### Calculated maximum zone-centre phonon frequency without LO shift and density of crystals that contain bromine

For each of 17 crystals that contain bromine the table gives maximum zone-centre phonon frequency without LO shift and density from PET-OMAD-S calculations run in UPET 0.3.1.

| crystal | max. phonon at Γ, no LO shift (cm⁻¹) | density (g/cm³) |
|---|---|---|
| GaAuBrN (R3m) | 662 | 8.70 |
| InAgPBr (P2/m) | 264 | 6.38 |
| TlPbBr3 (R-3c) | 152 | 5.94 |
| TlPbBr3 (I4/mcm) | 160 | 5.92 |
| CsBrO3 (R3m) | 773 | 4.41 |
| CsKPb2Br6 (P4/mmm) | 160 | 4.39 |
| Cs4Sb3Br3 (Cm) | 218 | 4.22 |
| RbBr (CsCl type) | 73 | 4.06 |
| Cs3LuBr6 (Fm-3m) | 161 | 4.01 |
| CsCaIBr2 (P4/mmm) | 202 | 3.93 |
| Li4Sb3Br3 (Cm) | 417 | 3.81 |
| Cs3LaBr6 (Fm-3m) | 160 | 3.49 |
| Mg2Cd2P2BrCl (C2) | 377 | 3.43 |
| NaBr (rock salt) | 135 | 3.27 |
| K2Ge2Br3Cl3 (P-4m2) | 206 | 3.18 |
| K2IBr (P4/mmm) | 128 | 3.01 |
| K2TiBr2Cl4 (Imm2) | 338 | 2.89 |

The density is highest for GaAuBrN (8.70 g/cm³) and lowest for K2TiBr2Cl4 (2.89 g/cm³). No consistent trend links maximum zone-centre phonon frequency without LO shift and density in these data. Averaged over the 3 crystals that contain chlorine, the density is 3.17 g/cm³, against 4.68 g/cm³ for the rest.